Table of ionisation energy and minimum direct gap for films that contain strontium

Please find below the ionisation energy and minimum direct gap of 9 films that contain strontium, which I calculated with PBE in Quantum ESPRESSO 7.5.

```
crystal            crystal structure                     film  ionisation energy (eV)  minimum direct gap (eV)
Sr2ZrTiO6(100)                  I4/m                   11.4 Å                    6.03                     2.98
SrPbF4(11-20)                   R-3m                    6.3 Å                    5.95                     4.57
SrPbS2(001)                        –  12 Å, Pb at the surface                    4.70                     1.46
SrCO3(001)                      Pnma                   12.8 Å                    4.49                     3.53
BaSr2PbO4(11-20)                   –   8 Å, Pb at the surface                    3.97                     2.86
SrZnPF(100)                   P4/nmm                    6.1 Å                    3.82                     0.93
SrTiNi2Sb2(11-20)                R3m                    8.6 Å                    3.72                     0.18
BaSr2CaO4(11-20)                   –   8 Å, Ca at the surface                    3.40                     1.96
Sr2PdO3(100)                    Immm                    3.6 Å                    1.65                     0.61
```

The largest minimum direct gap belongs to SrPbF4(11-20) (4.57 eV), and the smallest minimum direct gap to SrTiNi2Sb2(11-20) (0.18 eV). The ionisation energy and the minimum direct gap tend to rise together: crystals with a higher ionisation energy mostly show a larger minimum direct gap. An exception can be seen in SrPbS2(001), whose ionisation energy (4.70 eV) is higher than that of BaSr2PbO4(11-20) (3.97 eV), while its minimum direct gap (1.46 eV) is smaller than that of BaSr2PbO4(11-20) (2.86 eV). The mean minimum direct gap is 2.96 eV for the 3 crystals that contain lead, against 1.70 eV for the rest.